The Poisson's ratio, elastic constant C11, Debye temperature and volume per atom of 11 crystals that contain nitrogen were computed with UPET 0.3.1, using PET-OMat-S, and are shown in the following table.

\begin{tabular}{lrrrrr}
\hline
crystal & structure & Poisson's ratio & C11 (GPa) & elastic Debye temperature (K) & volume per atom (Å³) \\
\hline
LaVN2 & P4/mmm & 0.29 & 205.5 & 459 & 14.2 \\
Zr5SiN8 & R-3m & 0.33 & 353.6 & 532 & 12.9 \\
Sc4InN5 & I4/m & 0.21 & 341.3 & 726 & 11.8 \\
Nb5C2N3 & P-6m2 & 0.25 & 519.2 & 707 & 11.4 \\
Hf3RuN4 & R-3m & 0.26 & 470.5 & 508 & 11.1 \\
Hf2CrCN2 & P3m1 & 0.24 & 462.2 & 521 & 11.0 \\
SiGe4SnN8 & R3m & 0.20 & 441.7 & 747 & 10.5 \\
HfW5N6 & P-6m2 & 0.33 & 519.7 & 450 & 10.5 \\
Nb2SiN3 & P-3m1 & 0.27 & 491.5 & 710 & 10.0 \\
NbCrN2 & P-6m2 & 0.24 & 460.3 & 732 & 9.7 \\
BeAl2SiN4 & I-42m & 0.22 & 317.1 & 1033 & 9.6 \\
\hline
\end{tabular}

There is a tendency for the Debye temperature to be lower when the Poisson's ratio is higher. Compare Nb2SiN3 with Hf2CrCN2. The Poisson's ratio of Nb2SiN3 is higher (0.27 against 0.24), while its Debye temperature is higher (710 K against 521 K), contrary to the tendency.